## Point defects in crystals that contain titanium and their calculated maximum gap near the Fermi level, distance to the site's neighbours and maximum atomic spin moment

Calculations with PBEsol, carried out in the unnamed plane-wave code, provide the maximum gap near the Fermi level, distance to the site's neighbours and maximum atomic spin moment of the 10 point defects in crystals that contain titanium listed in the table below.

| crystal | crystal structure | defect | max. gap near the Fermi level (eV) | mean distance to neighbours (Å) | max. spin moment of an atom (μB) |
|---|---|---|---|---|---|
| ZrTi3O8 | P2 | N-doped, cell of 24 atoms | 1.71 | 2.0295 | 0.54 |
| HfTi3O8 | Cm | 6.25% N | 0.85 | 1.9189 | 0.50 |
| PbTiO3 | P4mm | 4.17% P, +2% biaxial strain in the (001) plane | 0.65 | 2.3230 | 0.26 |
| Ba2TiSnO6 | Amm2 | As-doped, cell of 30 atoms | 0.67 | 2.4236 | 0.31 |
| TiSi2O6 | C222 | 4.17% N | 2.77 | 1.6826 | 0.49 |
| SrTiO3 | P4/mmm | 25% V, +1.5% biaxial strain in the (001) plane | 1.21 | 1.9258 | 0.52 |
| Ba2HfTiO6 | Pmm2 | 8.33% N | 1.27 | 1.9376 | 0.53 |
| Na4TiP2O9 | Cmme | Mg-doped, cell of 32 atoms | 3.57 | 2.1064 | 0.38 |
| TiO2 | P6_222 | 16.7% N | 2.10 | 1.8768 | 0.55 |
| TiSiO4 | P2 | Cl-doped, cell of 36 atoms | 3.35 | 2.3354 | 0.26 |

Crystals with a larger distance to the site's neighbours tend to have a smaller maximum atomic spin moment, although the relation is not strict. Compared with TiSi2O6 with 4.17% N, N-doped ZrTi3O8 has the larger distance to the site's neighbours (2.0295 Å against 1.6826 Å) and nevertheless the larger maximum atomic spin moment (0.54 μB against 0.49 μB), contrary to the tendency. A further exception is found for Ba2HfTiO6 with 8.33% N and HfTi3O8 with 6.25% N. Although Ba2HfTiO6 with 8.33% N has the larger distance to the site's neighbours (1.9376 Å against 1.9189 Å), its maximum atomic spin moment of 0.53 μB is larger than that of HfTi3O8 with 6.25% N, which is 0.50 μB.